# Comparing films with (001) faces that contain platinum by mean nearest-neighbour distance and surface energy

The following table holds results for 13 films with (001) faces that contain platinum, namely their mean nearest-neighbour distance and surface energy. These were computed with MACE-MPA-0 in MACE 0.3.16.

\begin{tabular}{lrrrr}
\hline
crystal & crystal structure & film & mean nearest-neighbour distance (Å) & surface energy (J/m²) \\
\hline
BaPt4Si4(001) & I4/m & 6.9 Å & 2.49 & 1.018 \\
Pd2Pt(001) & I4/mmm & 17.8 Å & 2.78 & 1.678 \\
NbPt2(001) & Immm & 4.2 Å & 2.83 & 1.887 \\
Pt4Ir(001) & I4/m & 7.9 Å & 2.71 & 2.074 \\
PtIrSi2(001) & P2\_1/m & 6.1 Å & 2.42 & 1.618 \\
SrIn2Pt(001) & Cmcm & 11.8 Å & 2.87 & 0.738 \\
GaPt(001) & P2\_13 & 9.9 Å & 2.56 & 0.896 \\
PtSb2(001) & Pa-3 & 13.1 Å & 2.69 & 0.622 \\
Pd3Pt2(001) & Immm & 20.9 Å & 2.76 & 1.758 \\
PtRu2(001) & Immm & 4.1 Å & 2.59 & 2.970 \\
CoPtSiGe(001) & P2\_1 & 11.0 Å & 2.37 & 0.972 \\
Al2CoPt(001) & P2\_1 & 14.2 Å & 2.44 & 2.086 \\
AuPt3(001) & C2/c & 4.6 Å & 2.77 & 1.328 \\
\hline
\end{tabular}

For these crystals, the mean nearest-neighbour distance does not follow the surface energy in any clear way. The largest mean nearest-neighbour distance in the table belongs to SrIn2Pt(001) (2.87 Å), and the smallest to CoPtSiGe(001) (2.37 Å).